Table: effective electron mass and formation energy of crystals of space group I-42m

The table below lists 12 crystals of space group I-42m with their effective electron mass and formation energy. All values were calculated with r2SCAN in GPAW.

| crystal | electron mass (mₑ) | formation energy (eV/atom) |
|---|---|---|
| Ag3AsS4 | 0.15 | -0.155 |
| AlCd2AgS4 | 0.20 | -0.876 |
| In2CdSnP4 | 0.07 | -0.286 |
| Cu2HgI4 | 0.25 | -0.426 |
| Ag3PS4 | 0.23 | -0.260 |
| In4As3P | 0.02 | -0.395 |
| SrAl2SnO6 | 0.38 | -2.659 |
| ZrHf2TiO8 | 2.74 | -3.635 |
| BaAl2SnO6 | 0.32 | -2.532 |
| Na4Zn3HgAs4 | 0.09 | -0.459 |
| CdAu2SiS4 | 0.11 | -0.384 |
| Al2SnPbO6 | 0.69 | -2.168 |

Ag3AsS4 has the highest formation energy of all entries (-0.155 eV/atom), while ZrHf2TiO8 has the lowest (-3.635 eV/atom). Crystals with a higher formation energy mostly have a smaller effective electron mass. Ag3AsS4 and In4As3P go against this tendency. With a formation energy of -0.155 eV/atom, Ag3AsS4 is above In4As3P (-0.395 eV/atom), while the effective electron mass of Ag3AsS4, 0.15 mₑ, is larger than that of In4As3P, 0.02 mₑ. Ag3PS4 and Na4Zn3HgAs4 form a further exception: Ag3PS4 has the higher formation energy of the two (-0.260 eV/atom against -0.459 eV/atom), but its effective electron mass is larger than that of Na4Zn3HgAs4 (0.23 mₑ against 0.09 mₑ).